What follows is a table of change in volume per atom, distance to the site's neighbours and maximum gap near the Fermi level for 11 selenium-doped crystals, computed with GPAW 26.7.0 at the PBEsol level.

```
crystal   crystal structure                                                                defect  change in volume (%)  mean distance to neighbours (Å)  max. gap near the Fermi level (eV)
CsCl              rock salt                                            Se-doped, cell of 32 atoms                   0.9                            3.533                               3.510
CsRbCl2              P4/mmm                                            Se-doped, cell of 32 atoms                   0.8                            3.445                               3.313
Rb4HCl3              P4/mmm                                            Se-doped, cell of 32 atoms                   1.8                            3.286                               3.177
KI                     Immm  Se-doped, −2.25% biaxial strain in the (110) plane, cell of 32 atoms                  −0.1                            3.399                               3.176
ZnCdTe2                P3m1                                            Se-doped, cell of 36 atoms                  −1.1                            2.591                               0.781
Ge3N4                P6_3/m                                            Se-doped, cell of 28 atoms                   6.3                            2.354                               0.655
AlGa2As3               P3m1                                            Se-doped, cell of 24 atoms                   1.1                            2.563                               0.642
NaSrAs                P-62m                                            Se-doped, cell of 27 atoms                   1.0                            3.090                               0.590
AlInAs2               P-4m2                                            Se-doped, cell of 32 atoms                   0.9                            2.644                               0.539
Ga5BAs6                Pmm2                                            Se-doped, cell of 24 atoms                   1.2                            2.543                               0.281
GaAs            zinc blende                                            Se-doped, cell of 32 atoms                   1.3                            2.568                               0.259
```

The distance to the site's neighbours ranges from 2.354 Å for Se-doped Ge3N4 up to 3.533 Å for Se-doped CsCl. A larger distance to the site's neighbours mostly goes together with a larger maximum gap near the Fermi level in this set, with some exceptions. Set against Se-doped Ge3N4, Se-doped AlInAs2 breaks the pattern: with 2.644 Å its distance to the site's neighbours is larger than the 2.354 Å of Se-doped Ge3N4, but with 0.539 eV its maximum gap near the Fermi level is smaller than the 0.655 eV of Se-doped Ge3N4. Taken together, the 3 crystals in the table that contain chlorine reach a mean distance to the site's neighbours of 3.421 Å, while the others average 2.719 Å.